**Formation energy and volume per atom for a set of crystals that contain cadmium**

For 18 crystals that contain cadmium, the formation energy and volume per atom were calculated with vdW-DF-cx in SIESTA, and the results are collected in the table. The mean atomic mass follows from the formula alone and does not come from the calculations.

```
crystal	structure	mean atomic mass (u)	formation energy (eV/atom)	volume per atom (Å³)
Mg2Zn3CdO6	Cm	38	-1.88	12.8
Zn5Cd2O7	R3m	47	-1.52	13.0
CaCdO2	P4/mmm	46	-2.03	14.3
ZnCd3O4	Pmm2	58	-1.19	14.6
Mg4ZnCdAs4	Pm	57	-0.47	21.2
CdPbS2	Cm	96	-0.63	23.0
CdSnS2	P4mm	74	-0.41	23.4
CdCl2	R-3m	61	-1.33	24.7
CdSn2Se2S	P3m1	90	-0.59	24.8
MgCdSeS	P3m1	62	-1.04	25.8
Na2MgCd	P6_3/mmc	46	0.02	27.3
NaCdSb	P4/nmm	86	-0.32	27.3
KCdCl3	cubic perovskite	52	-1.80	27.3
Cd6Se5S	P3m1	92	-0.58	28.5
CdSb	Pbca	117	0.03	29.1
Cd4TeSe3	P-43m	102	-0.43	29.6
ZnCdSb4	F222	111	0.10	29.8
KCdSb	P4/nmm	91	-0.44	31.6
```

Crystals with a larger volume per atom tend to have a higher mean atomic mass as well. One counterexample is Na2MgCd, whose volume per atom of 27.3 Å³ is larger than that of CdPbS2 (23.0 Å³), although its mean atomic mass, 46 u, is lower than the 96 u of CdPbS2. Of the crystals in the table, KCdSb has the largest volume per atom at 31.6 Å³, and Mg2Zn3CdO6 has the smallest, at 12.8 Å³.